The values in the table are not measured but calculated: shear modulus and lattice parameter a for 8 crystals of space group R3m, obtained with PBE+D4 in CP2K.

\begin{tabular}{lrr}
\hline
crystal & shear modulus (GPa) & a (Å) \\
\hline
InSbSe3 & 18.35 & 4.0252 \\
MgZnSe2 & 19.02 & 4.1177 \\
ZnCdSe2 & 19.13 & 4.1655 \\
BiSbSe3 & 26.82 & 4.1048 \\
As2Te2Se & 32.31 & 3.9738 \\
Al2AsP & 44.97 & 3.9317 \\
GaBP2 & 83.62 & 3.5063 \\
ZnSiN2 & 91.28 & 3.0626 \\
\hline
\end{tabular}

Crystals with a larger lattice parameter a mostly have a lower shear modulus. A case that runs against it is ZnCdSe2, whose lattice parameter a of 4.1655 Å exceeds the 4.0252 Å of InSbSe3, while its shear modulus of 19.13 GPa is higher than the value for InSbSe3, 18.35 GPa. The highest shear modulus in the table is that of ZnSiN2, at 91.28 GPa. At the other end stands InSbSe3, with 18.35 GPa. The 5 crystals that contain selenium have a mean shear modulus of 23.13 GPa. The others have a mean of 73.29 GPa.